I ran r2SCAN calculations in the unnamed code for 7 crystals of space group P2/m, and the table gives their minimum direct gap, longitudinal speed of sound and Debye temperature.

| crystal | minimum direct gap (eV) | longitudinal speed of sound (km/s) | elastic Debye temperature (K) |
|---|---|---|---|
| TiSi3O8 | 1.6 | 11.3 | 1081.0 |
| Si3GeO8 | 4.9 | 10.8 | 1059.5 |
| ZrSi3O8 | 1.8 | 10.4 | 958.5 |
| Si3SnO8 | 3.9 | 9.9 | 925.1 |
| Mg3HgO4 | 0.7 | 6.1 | 483.8 |
| FeRuSe4 | 1.2 | 5.9 | 450.3 |
| NaScZn4As4 | 0.4 | 4.8 | 340.6 |

In this set, Si3GeO8 has the largest minimum direct gap and NaScZn4As4 the smallest minimum direct gap, with values of 4.9 eV and 0.4 eV. The Debye temperature and the minimum direct gap tend to move together in this set: crystals with a higher Debye temperature usually have a larger minimum direct gap. TiSi3O8 does not follow this: its Debye temperature is higher than that of Si3SnO8 (1081.0 K against 925.1 K), yet its minimum direct gap is smaller (1.6 eV against 3.9 eV). For the crystals that contain silicon, 4 in all, the mean minimum direct gap comes to 3.1 eV, against 0.8 eV for the remaining ones.